# Crystals of space group Amm2 and their calculated formation energy and net spin moment per atom

Calculations with PBEsol in VASP have given us the formation energy and net spin moment per atom of 13 crystals of space group Amm2, which are set out in the table below.

```
crystal     formation energy (eV/atom)  net moment per atom (μB)
KHf2TiO6                       -2.9726                      0.10
Gd3YCu2O8                      -2.7646                      1.50
NaLiFe2F6                      -2.2241                      0.80
Li4Fe4As3P                     -0.5377                      0.08
CoPt5Si2Ge                     -0.5267                      0.02
Mn3FeCo4B4                     -0.3741                      0.76
AlFe3Ni3Sb                     -0.1472                      0.78
FeWSi2                         -0.1148                      0.22
Mn5FeGe2                       -0.1142                      1.15
Mn3Ni3Sn2                      -0.0262                      0.88
Co7Rh                           0.0290                      1.45
CrW2As2C                        0.0350                      0.11
FeNi2W7                         0.1108                      0.20
```

Among these crystals, FeNi2W7 has the highest formation energy, at 0.1108 eV/atom, while KHf2TiO6 has the lowest, at -2.9726 eV/atom. We see no clear relation between the net spin moment per atom and the formation energy in this table. Not all of the crystals considered here are necessarily accessible in practice, as calculations of this kind cannot show that, and some exist only on paper.